For 9 crystals of space group P3m1, the table gives the mean nearest-neighbour distance, formation energy and minimum direct gap that r2SCAN+rVV10 calculations in the unnamed code yield. The formula alone fixes the mean atomic mass, so this column does not depend on the calculations.

```
crystal     mean atomic mass (u)  mean nearest-neighbour distance (Å)  formation energy (eV/atom)  minimum direct gap (eV)
ZrZnN2                        46                                 2.03                      -1.180                     3.08
TiSi5C6                       22                                 1.90                      -0.305                     1.73
W2Te3Se                      138                                 2.66                      -0.192                     0.91
GaGeBi3Se7                   110                                 2.78                      -0.382                     0.66
SnC                           65                                 2.18                       0.675                     1.06
GeBiSb3Te7                   128                                 3.02                      -0.143                     0.46
ZrSi3O8                       25                                 1.63                      -3.034                     4.86
TiSi3O8                       22                                 1.62                      -3.023                     4.87
TiSnSeS3                      57                                 2.52                      -1.012                     0.43
```

When we move to crystals whose mean atomic mass is higher, the mean nearest-neighbour distance mostly becomes larger too. Compare W2Te3Se with GaGeBi3Se7: the mean atomic mass is 138 u for W2Te3Se and 110 u for GaGeBi3Se7, while the mean nearest-neighbour distance is 2.66 Å and 2.78 Å. So the crystal with the higher mean atomic mass here has the smaller mean nearest-neighbour distance.

The results do not tell us whether each of these crystals can be made. Some are known only on paper.